### Electron affinity, band gap and ionisation energy in a set of films with (11-20) faces

The following table holds calculated values. It gives the electron affinity, band gap and ionisation energy for 9 films with (11-20) faces. The calculations used optB88-vdW in CP2K. The structures used here were not relaxed with the same method. Their relaxation had been done with r2SCAN.

| crystal | crystal structure | film | electron affinity (eV) | band gap (eV) | ionisation energy (eV) |
|---|---|---|---|---|---|
| BaAgAs(11-20) | P6_3/mmc | 9.0 Å | 3.154 | 0.35 | 3.5 |
| Al4PN3(11-20) | P3m1 | 8.2 Å | 3.601 | 1.12 | 4.7 |
| SnPb4Te5(11-20) | R-3m | 9.1 Å | 3.953 | 0.82 | 4.8 |
| Pb2TeS(11-20) | R-3m | 4.4 Å | 3.365 | 1.47 | 4.8 |
| GaInAs2(11-20) | R3m | 6.2 Å | 4.721 | 0.41 | 5.1 |
| CdSnAs2(11-20) | R-3m | 4.0 Å | 4.072 | 1.26 | 5.3 |
| ZnCd4Te5(11-20) | R3m | 4.5 Å | 3.365 | 2.16 | 5.5 |
| ZnHgSeS(11-20) | P3m1 | 8.1 Å | 4.681 | 1.36 | 6.0 |
| SrBi2O6(11-20) | P-31m | 5.6 Å | 6.492 | 0.92 | 7.4 |

Among these crystals, the ionisation energy is highest for SrBi2O6(11-20) (7.4 eV). It is lowest for BaAgAs(11-20) (3.5 eV). In most cases, the crystal with the higher ionisation energy also has the larger electron affinity. Compare ZnCd4Te5(11-20) with SnPb4Te5(11-20). The ionisation energy is higher for ZnCd4Te5(11-20) (5.5 eV against 4.8 eV). The electron affinity is smaller for ZnCd4Te5(11-20) (3.365 eV against 3.953 eV). This runs against the tendency.